Results for films with (001) faces: electron affinity, minimum direct gap and ionisation energy

Calculations with PBEsol in GPAW were carried out for 13 films with (001) faces. The table gives the resulting electron affinity, minimum direct gap and ionisation energy. The atomic positions and cell parameters were fixed at the result of a preceding relaxation with PBE.

```
crystal       crystal structure                     film  electron affinity (eV)  minimum direct gap (eV)  ionisation energy (eV)
GeO2(001)                  Pbcn                    4.8 Å                    4.89                     2.83                     7.7
TlCl(001)             rock salt                   16.3 Å                    2.97                     2.53                     5.5
MgS(001)              rock salt                   10.4 Å                    2.76                     3.16                     5.6
SnF2(001)              P4_12_12                   10.6 Å                    2.47                     3.17                     5.6
Cd2P3Cl(001)               C2/c                   11.3 Å                    4.98                     0.30                     5.2
Ba2SnO4(001)             I4/mmm                   13.4 Å                    1.43                     2.39                     3.7
Cs2KI3(001)                   –  11 Å, Cs at the surface                    1.19                     3.84                     5.0
Si(001)                    C2/m          4.7 Å, H-capped                    3.27                     2.06                     5.1
MgC2(001)                I4/mmm                    8.4 Å                    4.07                     2.86                     6.8
ScN(001)              rock salt                    4.5 Å                    3.01                     0.44                     3.4
Ba2TiO4(001)             I4/mmm                   20.2 Å                    1.47                     1.93                     3.3
TiGe2O6(001)                 C2                   17.6 Å                    4.27                     3.89                     8.2
ZnWO4(001)                 P2/c                    5.0 Å                    4.32                     3.59                     7.9
```

There is a general tendency for the ionisation energy to be higher in crystals with a larger minimum direct gap. The tendency does not hold for Cs2KI3(001) and GeO2(001): with 3.84 eV the minimum direct gap of Cs2KI3(001) is larger than the 2.83 eV of GeO2(001), while the ionisation energy of Cs2KI3(001), 5.0 eV, is lower than that of GeO2(001), 7.7 eV. For Cs2KI3(001) and TiGe2O6(001), the minimum direct gap values of 3.84 eV and 3.89 eV are nearly equal, whereas the ionisation energy values of 5.0 eV and 8.2 eV are not. No crystal in the table exceeds the minimum direct gap of TiGe2O6(001), which is 3.89 eV, and none falls below that of Cd2P3Cl(001), which is 0.30 eV.